Calculations with PET-OMAD-S+D3(BJ) in UPET gave the volume per atom, formation energy and density of the 20 crystals that contain aluminium listed here.

\begin{tabular}{lrrr}
\hline
crystal & volume per atom (Å³) & formation energy (eV/atom) & density (g/cm³) \\
\hline
Sc4AlInN6 (C2/m) & 10.7 & -1.666 & 5.263 \\
Al2SeS (P-6m2) & 21.8 & -0.739 & 3.136 \\
Al4In3As6N (R3m) & 22.5 & -0.132 & 4.827 \\
Al2InSbAs2 (I-4m2) & 25.8 & -0.156 & 4.720 \\
AlGaIn2As4 (R3m) & 24.7 & -0.193 & 5.258 \\
Sc3Al3In2N8 (C2/m) & 10.3 & -1.254 & 5.623 \\
K2Al2Se3S (P3m1) & 25.7 & -0.873 & 3.234 \\
Al2BAs3 (P3m1) & 19.3 & -0.050 & 4.153 \\
Al5AsP4 (I-4) & 20.4 & -0.481 & 2.719 \\
LiAlSi2N4 (I-4) & 9.5 & -1.398 & 3.203 \\
AlGa3P4 (P-43m) & 19.7 & -0.408 & 3.802 \\
InAlN2 (I-42d) & 12.5 & -0.792 & 5.639 \\
Al5InAs6 (P3m1) & 23.0 & -0.307 & 4.200 \\
AlB5As6 (P-6m2) & 18.7 & 0.726 & 3.936 \\
AlIn5N6 (P3m1) & 14.4 & -0.257 & 6.587 \\
ScAlB10N12 (Imm2) & 9.2 & -1.105 & 2.625 \\
Al3GaP4 (P-43m) & 19.9 & -0.475 & 2.869 \\
Al2Ga5InS8 (P3m1) & 20.8 & -0.753 & 3.870 \\
Y2Sc3AlN6 (C2/m) & 11.5 & -1.909 & 5.104 \\
Al7Sb2As5 (R3m) & 23.8 & -0.239 & 4.017 \\
\hline
\end{tabular}

The volume per atom of a crystal here gave no useful indication of its density. Densities were computed from the mean atomic mass in u and the volume per atom in Å³: the first was divided by the second, and the quotient was multiplied by 1.6605 to give g/cm³.